Calculated minimum direct gaps of crystals that contain nitrogen

The table lists the minimum direct gaps of 8 crystals that contain nitrogen, calculated with LDA in FLEUR MaX-R8.1. Geometries come from a prior relaxation with PBEsol. The mean atomic mass is not calculated but follows from the formula.

| crystal | mean atomic mass (u) | minimum direct gap (eV) |
|---|---|---|
| GaBPN (P3m1) | 31 | 0.464 |
| Y6ScGaN8 (C2/m) | 48 | 0.533 |
| Sr2IN (R-3m) | 79 | 1.831 |
| BC2N (Pmm2) | 12 | 1.833 |
| Hf2SN2 (Immm) | 83 | 1.919 |
| YAl2N3 (P3m1) | 31 | 2.593 |
| ScAlGa2N4 (P-42m) | 33 | 2.924 |
| Al5GaN6 (P3m1) | 24 | 3.494 |

In this table, the mean atomic mass does not follow the minimum direct gap in any clear way. The 3 crystals that contain aluminium have a mean minimum direct gap of 3.004 eV, the others one of 1.316 eV.